### Mean nearest-neighbour distance, effective hole mass and Debye temperature of crystals of three elements

For 11 crystals of three elements, the table gives mean nearest-neighbour distance, effective hole mass and Debye temperature. The values come from HSE06 calculations that I run in the unnamed code.

```
crystal,structure,mean nearest-neighbour distance (Å),hole mass (mₑ),elastic Debye temperature (K)
Sc4GaN5,R-3m,2.210,0.64,797.26
TeSeO6,R-3,1.795,2.20,723.60
TiNiGe,half-Heusler,2.427,0.72,506.42
Sr4CaO5,I4/m,2.491,0.87,468.78
GdGaO3,R3c,2.014,1.79,462.91
MgNb2O6,C2/m,1.863,2.34,461.11
YTaO4,Cmc2_1,1.993,2.06,458.68
ZnGeP2,P-4m2,2.354,0.22,437.83
LuSiO,R-3m,2.264,0.62,408.44
AsNO,I2_12_12_1,1.729,2.28,383.91
Al5InAs6,C222,2.475,0.24,367.16
```

Here the effective hole mass and the Debye temperature seem unrelated, at least in any way the table makes clear. Compare Sr4CaO5 and MgNb2O6. Their Debye temperature is nearly equal, 468.78 K against 461.11 K, yet the effective hole mass is 0.87 mₑ for the one and 2.34 mₑ for the other. Al5InAs6 has the lowest Debye temperature, 367.16 K, and Sc4GaN5 the highest, 797.26 K.